Table of mean nearest-neighbour distance and band gap for crystals of space group Cm

For 9 crystals of space group Cm, the mean nearest-neighbour distance and band gap were calculated with PBE, using SIESTA, and are given in the following table. Unlike the other columns, the mean atomic mass is obtained from the formula and not from calculation. With PBE, calculated band gaps generally fall below the measured values.

| crystal | mean atomic mass (u) | mean nearest-neighbour distance (Å) | band gap (eV) |
|---|---|---|---|
| MgZnSi2O6 | 24.18 | 1.722 | 3.45 |
| Al2Ga2SiO8 | 26.88 | 1.817 | 3.04 |
| AlGaS3 | 38.58 | 2.331 | 1.08 |
| Ga3InO6 | 42.00 | 1.923 | 1.41 |
| Al5Sb2P3 | 47.14 | 2.458 | 0.79 |
| Ga4SbP3 | 61.70 | 2.426 | 0.17 |
| Si4Sn5C3 | 61.83 | 2.122 | 0.00 |
| TaNbN | 95.95 | 2.161 | 0.00 |
| Hf3W4Si5 | 117.60 | 2.545 | 0.00 |

The 3 crystals that contain oxygen have a mean band gap of 2.63 eV. For the remaining crystals the mean is 0.34 eV. A higher mean atomic mass goes, as a rule, with a smaller band gap. Of Ga3InO6 and AlGaS3, it is Ga3InO6 that has the higher mean atomic mass (42.00 u, against 38.58 u for AlGaS3). Its band gap, however, is larger: 1.41 eV against 1.08 eV.